# Crystals of space group P4/mmm that contain oxygen: calculated band gaps

The table lists the band gaps of 8 crystals of space group P4/mmm that contain oxygen, as calculated with HSEsol in the unnamed code. The geometries used here come from a relaxation carried out beforehand with PBEsol. The column of mean atomic mass requires no calculation, as it is determined by the formula.

```
crystal        band gap (eV)  mean atomic mass (u)
Ba4ScTa2SbO12           0.00                    63
ZnCdSn2O4               0.00                    60
ScAlBi2O6               1.94                    59
Ba2NbAlO6               1.59                    49
La2YAlO6                3.16                    49
BaSrTi2O6               3.22                    42
Sr2ZrTiO6               3.32                    41
MgZn3O4                 3.05                    36
```

As a general tendency, the mean atomic mass is lower where the band gap is larger. The tendency does not hold for every pair. For BaSrTi2O6, the band gap is larger than for MgZn3O4 (3.22 eV and 3.05 eV), but the mean atomic mass is higher (42 u and 36 u).